Listed here are 10 films that contain magnesium together with their surface energy, mean nearest-neighbour distance and band gap. All values were obtained from PBEsol calculations carried out in Quantum ESPRESSO 7.5.

| crystal | crystal structure | film | surface energy (J/m²) | mean nearest-neighbour distance (Å) | band gap (eV) |
|---|---|---|---|---|---|
| MgZn2O3(11-20) | P3m1 | 8.1 Å | 1.2 | 1.92 | 1.70 |
| Mg2MnB6(001) | C2/m | 12.3 Å | 2.0 | 1.90 | 0.00 |
| LiMgN(001) | Pnma | 5.0 Å | 1.9 | 1.97 | 0.00 |
| La3Mg(111) | Cu3Au type | 11.6 Å | 0.8 | 3.43 | 0.00 |
| MgZn3O4(010) | Cm | 6.5 Å | 1.1 | 1.90 | 1.82 |
| MgS(110) | rock salt | 7.3 Å | 1.0 | 2.45 | 1.81 |
| MgO(110) | rock salt | 11.9 Å | 2.3 | 2.05 | 2.16 |
| Li4Mg(100) | C2/m | 20.5 Å | 0.6 | 2.87 | 0.00 |
| MgFeF4(100) | Cmmm | 10.0 Å | 0.6 | 1.98 | 0.00 |
| MgV2O6(010) | C2/m | 5.2 Å | 0.4 | 1.72 | 2.61 |

Values of the surface energy extend from 2.3 J/m² in the case of MgO(110) to 0.4 J/m² in the case of MgV2O6(010). For the crystals listed, the mean nearest-neighbour distance varies without any clear dependence on the surface energy.